The following table contains calculated surface energy and work function for 13 films that contain zirconium. The calculations were done with PBEsol in the unnamed plane-wave code.

```
crystal             crystal structure    film  surface energy (J/m²)  work function (eV)
ZrInAgTe3(010)                 P2_1/m  10.2 Å                  0.455                4.71
ZrN(001)                    rock salt  20.5 Å                  1.610                2.32
Zr2CN(110)                     P4/mmm   4.6 Å                  1.812                2.54
Zr2AuIrSn2(11-20)                 R3m   9.0 Å                  1.852                4.20
ZrAl3(100)                     I4/mmm   8.0 Å                  1.869                4.32
ZrNi4As2(001)                P4_2/mnm   5.6 Å                  1.921                4.54
ZrHfCu(100)                      I4mm   7.9 Å                  2.156                3.73
Zr2SiC(010)                    Pmc2_1  15.1 Å                  2.226                3.94
Zr3Ti3SiGe2(10-10)              P-62m  12.1 Å                  2.343                3.64
ZrRuP(001)                       Pnma   3.6 Å                  2.369                3.38
Zr3Hf2N5(100)                    C2/m   9.3 Å                  2.871                3.99
ZrReSi(10-10)                   P-62m   6.0 Å                  2.979                4.04
ZrHf2C3(10-10)                  P-3m1  11.3 Å                  4.186                3.86
```

The work functions show no clear dependence on the surface energies in this table. The mean surface energy is 3.071 J/m² among the 3 crystals that contain hafnium and 1.944 J/m² among the others.